### Films with (11-20) faces: electron affinity, minimum direct gap and mean nearest-neighbour distance

We calculated electron affinity, minimum direct gap and mean nearest-neighbour distance for 11 films with (11-20) faces. All values come from PBE calculations carried out in the unnamed plane-wave code.

```json
[
  {"crystal": "MgZn3O4(11-20)", "crystal structure": "R-3m", "film": "7.6 Å", "electron affinity (eV)": 4.7, "minimum direct gap (eV)": 0.3, "mean nearest-neighbour distance (Å)": 2.05},
  {"crystal": "GaInAsN(11-20)", "crystal structure": "R3m", "film": "7.6 Å", "electron affinity (eV)": 4.5, "minimum direct gap (eV)": 0.6, "mean nearest-neighbour distance (Å)": 2.10},
  {"crystal": "Mg4TeSe3(11-20)", "crystal structure": "R3m", "film": "6.5 Å", "electron affinity (eV)": 3.3, "minimum direct gap (eV)": 2.4, "mean nearest-neighbour distance (Å)": 2.57},
  {"crystal": "CdHgTeSe(11-20)", "crystal structure": "P3m1", "film": "4.6 Å", "electron affinity (eV)": 3.8, "minimum direct gap (eV)": 1.7, "mean nearest-neighbour distance (Å)": 2.65},
  {"crystal": "Sc2SeC(11-20)", "crystal structure": "R3m", "film": "7.6 Å", "electron affinity (eV)": 2.9, "minimum direct gap (eV)": 1.0, "mean nearest-neighbour distance (Å)": 2.21},
  {"crystal": "MgO(11-20)", "crystal structure": "wurtzite", "film": "9.9 Å", "electron affinity (eV)": 2.6, "minimum direct gap (eV)": 3.1, "mean nearest-neighbour distance (Å)": 1.95},
  {"crystal": "Ga2InAs2P(11-20)", "crystal structure": "P3m1", "film": "8.2 Å", "electron affinity (eV)": 3.9, "minimum direct gap (eV)": 1.1, "mean nearest-neighbour distance (Å)": 2.46},
  {"crystal": "Al2Ga3P5(11-20)", "crystal structure": "R3m", "film": "5.8 Å", "electron affinity (eV)": 5.0, "minimum direct gap (eV)": 0.6, "mean nearest-neighbour distance (Å)": 2.36},
  {"crystal": "RbScO2(11-20)", "crystal structure": "P6_3/mmc", "film": "8.2 Å", "electron affinity (eV)": 1.0, "minimum direct gap (eV)": 1.9, "mean nearest-neighbour distance (Å)": 2.23},
  {"crystal": "MgBe3O4(11-20)", "crystal structure": "P3m1", "film": "4.3 Å", "electron affinity (eV)": 2.2, "minimum direct gap (eV)": 3.7, "mean nearest-neighbour distance (Å)": 1.62},
  {"crystal": "InTlP2(11-20)", "crystal structure": "R3m", "film": "4.3 Å", "electron affinity (eV)": 3.9, "minimum direct gap (eV)": 1.5, "mean nearest-neighbour distance (Å)": 2.54}
]
```

In minimum direct gap, the table spans from MgZn3O4(11-20), at 0.3 eV, up to MgBe3O4(11-20), at 3.7 eV. There is a general tendency for a larger electron affinity to go with a smaller minimum direct gap. The tendency does not hold for CdHgTeSe(11-20) and Sc2SeC(11-20). Although the electron affinity of CdHgTeSe(11-20) is larger (3.8 eV compared with 2.9 eV), its minimum direct gap of 1.7 eV is larger than the 1.0 eV of Sc2SeC(11-20). Likewise, MgO(11-20) has the larger electron affinity when set against RbScO2(11-20), at 2.6 eV versus 1.0 eV, while its minimum direct gap, at 3.1 eV, is larger than the 1.9 eV of RbScO2(11-20). Among the 3 crystals that contain gallium, the minimum direct gap averages 0.8 eV. For the remaining crystals, the average is 1.9 eV.